This table holds calculated lattice parameter a and density for 6 crystals of space group I4_1md that contain germanium. The method is r2SCAN, the program VASP 6.6.1. Unlike the other columns, the mean atomic mass comes from the formula alone.

```
crystal,a (Å),mean atomic mass (u),density (g/cm³)
SiGeO4,6.08,27.45,5.32
LaMgGe,4.46,78.61,5.04
LaAlGe,4.37,79.51,5.62
W2Si3Ge,4.59,87.43,10.49
LaIrGe,4.38,134.59,9.84
LaPtGe,4.29,135.54,9.77
```

The largest lattice parameter a in the table belongs to SiGeO4, 6.08 Å, the smallest to LaPtGe, 4.29 Å. Crystals with a larger lattice parameter a mostly have a lower mean atomic mass. One exception is W2Si3Ge. Its lattice parameter a is larger than that of LaMgGe, 4.59 Å against 4.46 Å, but its mean atomic mass is higher, 87.43 u against 78.61 u. For LaAlGe, lattice parameter a 4.37 Å and mean atomic mass 79.51 u, for LaIrGe, 4.38 Å and 134.59 u: close in lattice parameter a, clearly apart in mean atomic mass.